For 8 crystals of space group P-42_1m, I calculated the lattice parameter a, maximum atomic spin moment and formation energy with PBE+U in VASP 6.6.1. The results are in the table below. I should add that the mean atomic mass comes from the formula, not from the calculations.

| crystal | a (Å) | mean atomic mass (u) | max. spin moment of an atom (μB) | formation energy (eV/atom) |
|---|---|---|---|---|
| Cd2CoGe2O7 | 8.20 | 45 | 2.7 | −1.71 |
| Ba2FeSn2O7 | 8.84 | 57 | 3.7 | −2.32 |
| Ca2MnGe2O7 | 8.18 | 33 | 4.6 | −2.58 |
| K2MnP2O7 | 8.24 | 26 | 4.6 | −2.66 |
| Mg2NiSi2O7 | 7.54 | 23 | 1.8 | −2.70 |
| Ca2NiSi2O7 | 7.90 | 26 | 1.7 | −2.93 |
| Sr2NiSi2O7 | 8.10 | 34 | 1.7 | −2.96 |
| Ba2CoSi2O7 | 8.29 | 42 | 2.7 | −3.09 |

The lattice parameter a is largest for Ba2FeSn2O7 and smallest for Mg2NiSi2O7, at 8.84 Å and 7.54 Å. The lattice parameter a and the mean atomic mass tend to rise together: crystals with a larger lattice parameter a mostly show a higher mean atomic mass.

An exception can be seen in K2MnP2O7, whose lattice parameter a (8.24 Å) is larger than that of Sr2NiSi2O7 (8.10 Å), while its mean atomic mass (26 u) is lower than that of Sr2NiSi2O7 (34 u). Of the crystals in the table, 3 contain nickel. Their mean lattice parameter a is 7.85 Å, while that of the others is 8.35 Å.